### Table of volume per atom, band gap and formation energy for crystals that contain oxygen

For 9 crystals that contain oxygen, the volume per atom, band gap and formation energy given below were calculated with PBE+D3(BJ) using VASP. Calculations of this kind do not establish whether all of these crystals can be synthesized, and some of them exist only as theoretical structures.

| crystal | structure | volume per atom (Å³) | band gap (eV) | formation energy (eV/atom) |
|---|---|---|---|---|
| InAuO2 | P3m1 | 16.48 | 0.00 | -0.44 |
| CaLi2SnO4 | P-3m1 | 12.86 | 0.00 | -2.00 |
| Sr2CdCu2Bi2O8 | I4/mmm | 14.38 | 0.00 | -1.43 |
| Sb2Te2O | P4/nmm | 25.70 | 0.00 | -0.39 |
| CaMgH4O4 | C2/m | 9.27 | 4.13 | -1.86 |
| SiO2 | P4_12_12 | 13.90 | 5.64 | -2.82 |
| MgZnO2 | I4_1/amd | 9.62 | 1.87 | -2.11 |
| CdPO3 | R3 | 16.82 | 1.38 | -1.46 |
| MgSiO3 | Ibam | 14.11 | 4.40 | -2.83 |

On the whole, the formation energy falls as the band gap rises, though the trend admits exceptions. CdPO3 has a larger band gap than CaLi2SnO4 (1.38 eV against 0.00 eV), yet its formation energy is higher, at -1.46 eV/atom against -2.00 eV/atom. A mean formation energy of -2.27 eV/atom applies to the 3 crystals that contain magnesium, while the rest average -1.42 eV/atom.